For 14 crystals of three elements, effective hole mass and minimum direct gap were calculated with PBEsol+D3 in GPAW 26.7.0, and the table gives the results. The structures used here had been relaxed with PBE. Unlike the other columns, mean atomic mass is taken from the formula, not calculated.

| crystal | structure | hole mass (mₑ) | mean atomic mass (u) | minimum direct gap (eV) |
|---|---|---|---|---|
| AlIn2N3 | I-4m2 | 0.15 | 49.8 | 0.36 |
| B4Sb3P | Amm2 | 0.22 | 54.9 | 0.59 |
| Cu3Ag3N2 | P-4m2 | 0.25 | 67.8 | 0.52 |
| LiBeAs | P6_3/mmc | 0.35 | 30.3 | 2.33 |
| AlIn2P3 | I-4m2 | 0.19 | 58.3 | 1.06 |
| Al2TeO6 | Cmmm | 2.49 | 30.8 | 0.43 |
| GaAlAs2 | P-4m2 | 0.13 | 61.6 | 0.81 |
| Al4SbAs3 | Cm | 0.21 | 56.8 | 0.91 |
| Ga2CdSe4 | I-4 | 0.30 | 81.1 | 1.25 |
| Si2P2O | Cmc2_1 | 0.87 | 26.8 | 1.73 |
| LiBeSb | P6_3/mmc | 0.31 | 45.9 | 1.85 |
| Si3Ge3N8 | Imm2 | 0.75 | 29.6 | 2.00 |
| SiP2O7 | P6_3/m | 1.85 | 20.2 | 5.83 |
| Si2As2O | Cmc2_1 | 0.80 | 44.4 | 1.44 |

Where the effective hole mass is larger, the mean atomic mass is mostly lower. An exception is Ga2CdSe4. Its effective hole mass, 0.30 mₑ, is larger than that of AlIn2N3, 0.15 mₑ, but its mean atomic mass, 81.1 u, is higher than the 49.8 u of AlIn2N3. Averaged over the 4 crystals that contain oxygen, the effective hole mass is 1.50 mₑ, against 0.29 mₑ for the rest. Of all entries, Al2TeO6 has the largest effective hole mass (2.49 mₑ) and GaAlAs2 the smallest (0.13 mₑ).